We calculated the maximum atomic spin moment, formation energy and band gap on the k-point mesh of 13 crystals of four elements with PBE+U. The calculations were run in VASP 6.6.1. The results are in the table. A gap below 0.1 eV counts as zero.

| crystal | max. spin moment of an atom (μB) | formation energy (eV/atom) | gap on the k-point mesh (eV) |
|---|---|---|---|
| BaSr2Mn2O7 (I4/mmm) | 3.3 | -2.572 | 0.0 |
| ScCr3CuO8 (P6_3mc) | 2.6 | -2.259 | 0.0 |
| NaMnSnO4 (Cmcm) | 3.9 | -1.868 | 0.0 |
| Cr2InMo4O17 (P-3m1) | 2.1 | -1.860 | 0.2 |
| Li4Ni3TeO8 (R-3m) | 1.8 | -1.746 | 1.0 |
| Na2TaCo3O8 (P1) | 3.0 | -1.879 | 1.1 |
| Mg2VMn2O8 (Pmn2_1) | 3.1 | -2.400 | 1.3 |
| Ba8EuB6N12 (Pm-3m) | 6.7 | -1.220 | 1.6 |
| K2Nb4Co2O13 (C2/m) | 2.7 | -2.644 | 1.9 |
| Nb2Co2NiO8 (C2/c) | 2.7 | -2.241 | 2.2 |
| MnTl2C2O6 (R-3) | 4.7 | -1.740 | 3.0 |
| Co2NiP2O8 (P2_1/c) | 2.8 | -2.149 | 3.1 |
| RbFePO4 (P2_1) | 3.7 | -2.444 | 3.3 |

Of all the crystals, Ba8EuB6N12 has the highest formation energy (-1.220 eV/atom). K2Nb4Co2O13 has the lowest formation energy (-2.644 eV/atom). There is no clear trend between formation energy and maximum atomic spin moment in this set of crystals. Compare Li4Ni3TeO8 and MnTl2C2O6. Their formation energy is nearly equal, at -1.746 eV/atom and -1.740 eV/atom. Their maximum atomic spin moment differs clearly, at 1.8 μB and 4.7 μB.